**Computed effective electron mass and effective hole mass of crystals of three elements**

This table collects calculated effective electron mass and effective hole mass for 20 crystals of three elements. The method throughout is r2SCAN, and the program is VASP. All structures were first relaxed with r2SCAN+D3(BJ). Only then were the listed properties calculated, with a different method. The mean atomic mass needs no calculation of this kind, since it is fixed by the formula of each crystal.

| crystal | mean atomic mass (u) | electron mass (mₑ) | hole mass (mₑ) |
|---|---|---|---|
| Cu2SO4 (P2/c) | 31.88 | 0.70 | 1.8 |
| MgSn5O6 (P4mm) | 59.49 | 0.37 | 1.3 |
| TiSn2S6 (C2/m) | 53.07 | 1.13 | 0.7 |
| MoTeSe (P6_3mc) | 100.84 | 0.55 | 1.1 |
| BiSCl (Pnma) | 92.16 | 0.67 | 0.8 |
| Sb4Te3S3 (P2_1/m) | 96.60 | 0.23 | 0.5 |
| Hg2SO4 (P2/c) | 71.03 | 0.38 | 0.5 |
| ZnSn3O4 (Pmm2) | 60.69 | 0.47 | 0.5 |
| ZrMo2O8 (C2/m) | 37.37 | 1.01 | 2.2 |
| Bi2Te2S (R-3m) | 141.04 | 0.11 | 0.2 |
| PtSnS4 (P3m1) | 73.67 | 0.53 | 1.3 |
| In4Se3S (P-3m1) | 91.03 | 0.14 | 0.3 |
| In2TeSe (P6_3mc) | 109.05 | 0.10 | 0.2 |
| Hf3SeS5 (R3) | 86.08 | 0.59 | 0.8 |
| GaIn2Se3 (P1) | 89.38 | 0.13 | 0.3 |
| ZnSn5O6 (Pm) | 62.91 | 0.43 | 0.8 |
| Bi2Te2Se (R-3m) | 150.43 | 0.11 | 0.2 |
| In6Se5S (Cm) | 92.99 | 0.13 | 0.2 |
| MgSn5O6 (Cm) | 59.49 | 0.33 | 0.8 |
| BiSbS3 (Cm) | 85.38 | 0.29 | 2.1 |

The effective electron mass and the effective hole mass tend to go together here. Where the effective electron mass is larger, the effective hole mass is mostly larger as well. One exception is TiSn2S6. Its effective electron mass is larger than that of BiSbS3 (1.13 mₑ against 0.29 mₑ), yet its effective hole mass is smaller (0.7 mₑ against 2.1 mₑ).

Of the crystals listed, 4 contain indium. Their mean effective electron mass is 0.12 mₑ, while that of the others is 0.49 mₑ. The effective electron mass ranges from 0.10 mₑ for In2TeSe to 1.13 mₑ for TiSn2S6.